# Mean nearest-neighbour distance and density of crystals of space group Immm

Below are mean nearest-neighbour distance and density of 18 crystals of space group Immm. None of the values is measured. They were computed in VASP with PBEsol. The formula determines the mean atomic mass. No calculation was involved.

| crystal | mean atomic mass (u) | mean nearest-neighbour distance (Å) | density (g/cm³) |
|---|---|---|---|
| TiV3O8 | 27.4 | 1.91 | 4.6 |
| Ti2SiGeO8 | 27.0 | 1.85 | 4.7 |
| Mg3Mn4O7 | 28.9 | 2.12 | 4.8 |
| LiCo2CuO8 | 26.4 | 1.82 | 4.8 |
| Y2Sc3N5 | 38.3 | 2.27 | 5.1 |
| Si3SnO8 | 27.6 | 1.79 | 5.1 |
| CrMo2B12 | 24.9 | 1.84 | 5.1 |
| Ti2VC3 | 30.5 | 2.10 | 5.3 |
| Ge3Se2S | 68.0 | 2.72 | 5.5 |
| Y2Sc2InN5 | 45.3 | 2.29 | 5.9 |
| Sn3Se2S | 91.0 | 2.91 | 5.9 |
| Zr2TiN3 | 45.4 | 2.20 | 6.8 |
| Nb2CoSi2 | 60.2 | 2.40 | 7.2 |
| ZnPb2TeSe2 | 127.6 | 2.87 | 8.1 |
| Hf2Ti5N7 | 49.6 | 2.12 | 8.3 |
| Zr3Hf2Si2N3 | 72.9 | 2.33 | 8.3 |
| NiRu3 | 90.5 | 2.44 | 11.7 |
| Ag2Au3 | 161.3 | 2.85 | 15.9 |

The density spans from 4.6 g/cm³ for TiV3O8 to 15.9 g/cm³ for Ag2Au3. The density and the mean atomic mass tend to rise together. Crystals with a higher density mostly have a higher mean atomic mass. Hf2Ti5N7 and Sn3Se2S form an exception. Hf2Ti5N7 has a higher density (8.3 g/cm³ against 5.9 g/cm³). Its mean atomic mass is lower all the same (49.6 u against 91.0 u). The atoms of Sn3Se2S are heavier on average. Still, Sn3Se2S is the less dense of the two. Its atoms take up more room: 25.46 Å³ per atom against 9.95 Å³ for Hf2Ti5N7. Density is mean atomic mass over volume per atom. The larger volume therefore explains the result. The 5 crystals that contain oxygen have a mean density of 4.8 g/cm³. The others average 7.6 g/cm³.